## Comparison of defect formation energy, maximum shift of a host atom and gap between filled and empty levels across point defects in crystals that contain gallium

The table below lists the defect formation energy, maximum shift of a host atom and gap between filled and empty levels of 13 point defects in crystals that contain gallium, as calculated with r2SCAN in VASP 6.6.1.

```
crystal,crystal structure,defect,defect formation energy (eV),max. shift of a host atom (Å),gap between filled and empty levels (eV)
Al2Ga3InN6,P3m1,"N vacancy (site 4 of 6), cell of 35 atoms",4.51,0.0,0.00
Ga3Sb2As,I-4m2,"As vacancy, cell of 29 atoms",3.59,0.5,0.00
GaIn3Sb3P,Amm2,"P vacancy, cell of 31 atoms",2.51,0.5,0.00
Al2GaSb2As,Imm2,"Ga-on-Sb antisite, cell of 30 atoms",2.08,0.2,0.00
Al3GaSbAs3,R3m,"As-on-Ga antisite, cell of 32 atoms",1.89,0.2,0.52
Ga3In2N5,R3m,"N vacancy (site 3 of 5), cell of 29 atoms",1.50,0.2,0.00
Al2Ga3InP3N3,P31m,"Ga-on-Al antisite, cell of 36 atoms",1.45,0.1,0.00
GaCuO2,P6_3/mmc,"Cu vacancy, cell of 31 atoms",1.33,0.0,0.00
Ga7Te10,R32,"Te vacancy (site 2 of 5), cell of 33 atoms",1.21,0.6,1.02
AlGa3In4N8,P3m1,"In-on-Ga antisite (site 3 of 3), cell of 48 atoms",0.83,0.2,0.30
LaGaO3,R-3c,"La-on-Ga antisite, cell of 30 atoms",0.06,0.7,4.25
AlGaIn2As4,R3m,"Al-on-In antisite (site 1 of 2), cell of 32 atoms",-0.55,0.1,0.50
Al5GaN6,P3m1,"Al-on-Ga antisite, cell of 48 atoms",-2.08,0.1,4.32
```

A tendency can be seen in the table: where the gap between filled and empty levels is larger, the defect formation energy is usually lower. If the As-on-Ga antisite in Al3GaSbAs3 is compared with the Cu vacancy in GaCuO2, the tendency is seen to be reversed. The gap between filled and empty levels of the As-on-Ga antisite in Al3GaSbAs3 (0.52 eV) is larger than that of the Cu vacancy in GaCuO2 (0.00 eV), whereas its defect formation energy (1.89 eV) is higher than that of the Cu vacancy in GaCuO2 (1.33 eV). The 4 crystals that contain antimony have a mean defect formation energy of 2.52 eV, whereas the mean for the others is 0.92 eV.